The table below lists band gap, formation energy, density and mean nearest-neighbour distance for 10 crystals of space group R3m, calculated with MS2 in VASP.

| crystal | band gap (eV) | formation energy (eV/atom) | density (g/cm³) | mean nearest-neighbour distance (Å) |
|---|---|---|---|---|
| Ge4SnPb4C | 0.00 | 0.58 | 7.295 | 2.58 |
| AlGaAsN | 0.00 | −0.29 | 4.655 | 2.06 |
| AlInAsN | 0.00 | −0.45 | 5.584 | 2.13 |
| In2AsP | 0.41 | −0.21 | 5.162 | 2.58 |
| K4TaNb3S12 | 0.64 | −1.00 | 3.503 | 2.51 |
| Ga2AsP | 1.50 | −0.38 | 4.801 | 2.38 |
| AlGaAsP | 1.70 | −0.51 | 3.914 | 2.38 |
| Al2AsP | 1.73 | −0.67 | 3.070 | 2.39 |
| ScAl2Ga2N5 | 2.66 | −1.11 | 4.450 | 1.93 |
| GaAlN2 | 2.93 | −1.06 | 4.809 | 1.90 |

Formation energy ranges from −1.11 eV/atom for ScAl2Ga2N5 to 0.58 eV/atom for Ge4SnPb4C. There is an inverse tendency between band gap and formation energy. Where the band gap is larger, the formation energy is mostly lower.

In2AsP goes against this: its band gap is larger than that of AlInAsN (0.41 eV against 0.00 eV), yet its formation energy is higher (−0.21 eV/atom against −0.45 eV/atom). In the series Al2AsP −0.67 eV/atom, Ga2AsP −0.38 eV/atom, In2AsP −0.21 eV/atom, only one element changes, down a group, and formation energy increases each time. Whether every crystal listed can be made is not something these calculations tell you. Some are known only as calculated structures.